# Crystals of space group P4/mmm: Poisson's ratio and bulk modulus

The table below gives the Poisson's ratio and bulk modulus of 9 crystals of space group P4/mmm. I calculated all values with r2SCAN in the unnamed plane-wave code.

| crystal | Poisson's ratio | bulk modulus (GPa) |
|---|---|---|
| Al4GaIr5 | 0.315 | 250 |
| TiAlC2 | 0.277 | 227 |
| ZnCo2Si | 0.310 | 207 |
| TiTaGe2 | 0.307 | 141 |
| Ti2TaAl5 | 0.220 | 127 |
| Ti2Pb2O5 | 0.293 | 113 |
| Sn3PbSe3S | 0.265 | 55 |
| Li2MgHg | 0.257 | 33 |
| AcLa | 0.276 | 23 |

Al4GaIr5 has the highest Poisson's ratio in the table, at 0.315, while Ti2TaAl5 has the lowest, at 0.220. As a tendency, the Poisson's ratio and the bulk modulus rise together: the crystals whose Poisson's ratio is higher are mostly those whose bulk modulus is higher.

The tendency does not hold for AcLa and Ti2TaAl5. The Poisson's ratio is 0.276 for AcLa and 0.220 for Ti2TaAl5, so it is higher for AcLa, whereas the bulk modulus of AcLa (23 GPa) is lower than that of Ti2TaAl5 (127 GPa). TiTaGe2 and TiAlC2 also depart from the tendency. Although the Poisson's ratio of TiTaGe2 is higher, at 0.307 compared with 0.277 for TiAlC2, its bulk modulus (141 GPa) is lower than that of TiAlC2 (227 GPa). TiAlC2 and AcLa have nearly the same Poisson's ratio (0.277 and 0.276), yet their bulk moduli differ clearly: 227 GPa against 23 GPa.